The table lists change in volume per atom, substitution energy and distance to the site's neighbours for 14 point defects in crystals that contain arsenic, calculated with PET-OMat-S in UPET 0.3.1.

```
crystal     crystal structure                      defect  change in volume (%)  substitution energy (eV)  mean distance to neighbours (Å)
ZrPdAs                  P-62m  Hf-doped, cell of 27 atoms                  -0.2                      0.39                           2.9560
Al2AsP                   P3m1  Hg-doped, cell of 36 atoms                   1.3                      1.95                           2.5918
AlInSbAs                  R3m   P-doped, cell of 28 atoms                  -0.9                      0.06                           2.5404
Ga5As4P                    Cm  Hg-doped, cell of 30 atoms                   1.3                      1.35                           2.6198
Al4As3P                 P-43m  Pb-doped, cell of 32 atoms                   2.1                      1.88                           2.7178
Sr2As                  I4/mmm   P-doped, cell of 30 atoms                  -0.7                      0.23                           3.3663
Al3InAs3P                  Cm  Mg-doped, cell of 32 atoms                  -0.3                     -0.14                           2.5891
GaIn3As2P2                R3m  Si-doped, cell of 32 atoms                  -0.4                      1.18                           2.4947
GaInAsP                  P3m1  Zn-doped, cell of 32 atoms                  -2.0                      0.01                           2.4358
AlIn3BiAs3               Amm2  Se-doped, cell of 32 atoms                  -1.6                     -1.67                           2.7263
AlGa2As3                 P3m1  Bi-doped, cell of 24 atoms                   3.0                      1.21                           2.6746
CaCuAs               P6_3/mmc  Ge-doped, cell of 24 atoms                   0.3                      1.13                           2.3986
K4ZnAsP                   R3m  Ba-doped, cell of 28 atoms                   0.4                     -0.63                           3.7592
GaAlAs2                 P-4m2  Ge-doped, cell of 32 atoms                   0.3                      1.25                           2.4454
```

As a rule, the entries with larger changes in volume per atom also show higher substitution energies. Counterexample: Ba-doped K4ZnAsP, change in volume per atom 0.4 %, substitution energy -0.63 eV, against Si-doped GaIn3As2P2, change in volume per atom -0.4 %, substitution energy 1.18 eV. The change in volume per atom is larger for Ba-doped K4ZnAsP, the substitution energy lower. Another case is Bi-doped AlGa2As3 against Hg-doped Al2AsP. The change in volume per atom is 3.0 % for Bi-doped AlGa2As3 and 1.3 % for Hg-doped Al2AsP, so Bi-doped AlGa2As3 has the larger change in volume per atom. Its substitution energy, however, is lower, at 1.21 eV compared with 1.95 eV for Hg-doped Al2AsP. The 5 crystals that contain indium have a mean change in volume per atom of -1.0 %, the others one of 0.9 %. The change in volume per atom is largest for Bi-doped AlGa2As3 at 3.0 % and smallest for Zn-doped GaInAsP at -2.0 %.

These are neutral defects, and their energies use the pure elements as the source and sink of atoms.